**Lattice parameter a and Poisson's ratio across crystals of space group Immm that contain boron**

The table below lists lattice parameter a and Poisson's ratio for 6 crystals of space group Immm that contain boron. All values were calculated with MACE-MPA-0 in MACE.

| crystal | a (Å) | Poisson's ratio |
|---|---|---|
| WB4 | 2.9993 | 0.2048 |
| YScB4 | 3.1869 | 0.1782 |
| VCrB4 | 2.9834 | 0.1799 |
| LuTiB4 | 3.1099 | 0.1411 |
| MoB4 | 2.9756 | 0.1926 |
| ZrVB4 | 3.0897 | 0.1599 |

Poisson's ratio and lattice parameter a mostly move in opposite directions. Where the Poisson's ratio is higher, the lattice parameter a is usually smaller. Against this, WB4 has a higher Poisson's ratio than VCrB4 (0.2048 against 0.1799). Its lattice parameter a, 2.9993 Å, is larger than that of VCrB4, 2.9834 Å. YScB4 has the largest lattice parameter a in the table, at 3.1869 Å. MoB4 has the smallest, at 2.9756 Å.